# Computed density, lattice parameter a and formation energy for a set of crystals of space group P3m1 that contain carbon

This section reports the density, lattice parameter a and formation energy of 17 crystals of space group P3m1 that contain carbon. The values were calculated with VASP, using r2SCAN. Mean atomic masses were derived from the formulas and are not outputs of the calculations.

| crystal | density (g/cm³) | a (Å) | formation energy (eV/atom) | mean atomic mass (u) |
|---|---|---|---|---|
| NbGeSnC | 6.62 | 3.3836 | 0.634 | 74.06 |
| TaBC2 | 8.60 | 3.0614 | 0.523 | 53.95 |
| Si3Sn2C | 4.41 | 3.8780 | 0.367 | 55.61 |
| Si11C | 2.40 | 3.7158 | 0.177 | 26.75 |
| WMoSiC | 10.62 | 2.9810 | -0.037 | 79.97 |
| ZrNb3Si2C6 | 5.19 | 3.3101 | -0.125 | 41.51 |
| Ti2NbSiC4 | 4.34 | 3.2745 | -0.226 | 33.10 |
| TaWMo2C4 | 11.76 | 2.9445 | -0.232 | 75.59 |
| NbMo3C2N2 | 8.59 | 2.9060 | -0.467 | 54.10 |
| GaSiCN | 4.77 | 3.1179 | -0.558 | 30.96 |
| TiNbC | 6.24 | 3.0842 | -0.671 | 50.93 |
| Zr3Hf3Al6C10 | 6.86 | 3.3309 | -0.777 | 49.60 |
| Ti3Ta3Al2C4 | 8.40 | 3.1011 | -0.813 | 65.70 |
| HfTi4NbC6 | 6.87 | 3.1278 | -0.976 | 44.58 |
| TiNb2CN2 | 7.19 | 3.0890 | -1.223 | 45.62 |
| HfTi2CN2 | 8.30 | 3.1037 | -1.684 | 52.37 |
| Hf2TiCN2 | 11.00 | 3.1753 | -1.728 | 74.15 |

When the crystals are compared in pairs, the one with the higher mean atomic mass usually also has the higher density. This does not hold for Si3Sn2C compared with HfTi4NbC6. With a higher mean atomic mass, 55.61 u versus 44.58 u, Si3Sn2C nonetheless has a lower density, 4.41 g/cm³ versus 6.87 g/cm³. Si3Sn2C is less dense than HfTi4NbC6 despite its heavier atoms. This follows from the larger volume per atom of Si3Sn2C, 20.934 Å³ against 10.767 Å³. Separating the 3 crystals that contain molybdenum from the others gives mean densities of 10.32 g/cm³ and 6.51 g/cm³, respectively.